## Crystals that contain ruthenium: bulk modulus and Young's modulus

All 12 crystals that contain ruthenium in the table were run with PET-OMat-S in UPET, and the columns give bulk modulus and Young's modulus.

```
crystal              bulk modulus (GPa)  Young's modulus (GPa)
CuAuPtRu (Pmm2)                   181.7                    149
Ni7RuSi8 (Cm)                     169.0                    184
Tl3Ru (P4_2/mnm)                   66.7                     84
Ru2TeSe3 (P2_1)                   131.1                    201
YZrCu2Ru2 (P3m1)                  128.6                     77
AlCuIrRu (P4mm)                   195.6                    208
V2AuRuO7 (C2)                      91.3                    105
Al3GaRu2 (C2)                     160.8                    220
Co3Ni3Ru (R3m)                    187.6                    261
Ru5Mo3 (R32)                      264.2                    147
TiNb3Al2Ru6 (P-3m1)               216.6                    264
Ta2NiRuSi2 (R-3m)                 159.8                    137
```

Of all entries, TiNb3Al2Ru6 shows the highest Young's modulus, 264 GPa, and YZrCu2Ru2 the lowest, 77 GPa. By and large, the Young's modulus is higher for crystals whose bulk modulus is higher. An exception shows up with Ru5Mo3, whose bulk modulus of 264.2 GPa is higher than that of Al3GaRu2 (160.8 GPa). Its Young's modulus, 147 GPa, is nonetheless lower than the 220 GPa of Al3GaRu2. The bulk modulus of Al3GaRu2 (160.8 GPa) is close to that of Ta2NiRuSi2 (159.8 GPa). Their Young's modulus, however, is 220 GPa and 137 GPa respectively.